The table below lists isotopically pure lattice thermal conductivity at 300 K and volume per atom for 8 crystals of space group I-4 that contain arsenic, calculated with PBEsol in VASP 6.6.1.

\begin{tabular}{lrr}
\hline
crystal & lattice thermal conductivity at 300 K, single isotopes (W/(m K)) & volume per atom (Å³) \\
\hline
BAsO4 & 35 & 11.61 \\
AlAsO4 & 7 & 16.54 \\
Zn2SiGeAs4 & 18 & 21.90 \\
Al4GaAs5 & 40 & 22.88 \\
GaAsS4 & 3 & 23.18 \\
AlAsS4 & 4 & 23.29 \\
InAsS4 & 2 & 25.10 \\
Cd2GeSnAs4 & 6 & 26.54 \\
\hline
\end{tabular}

Isotopically pure lattice thermal conductivity at 300 K generally runs against volume per atom: crystals whose volume per atom is larger mostly have a lower isotopically pure lattice thermal conductivity at 300 K. Compare Al4GaAs5 and AlAsO4: Al4GaAs5 has the larger volume per atom (22.88 Å³, 16.54 Å³), yet its isotopically pure lattice thermal conductivity at 300 K of 40 W/(m K) is higher than that of AlAsO4, 7 W/(m K).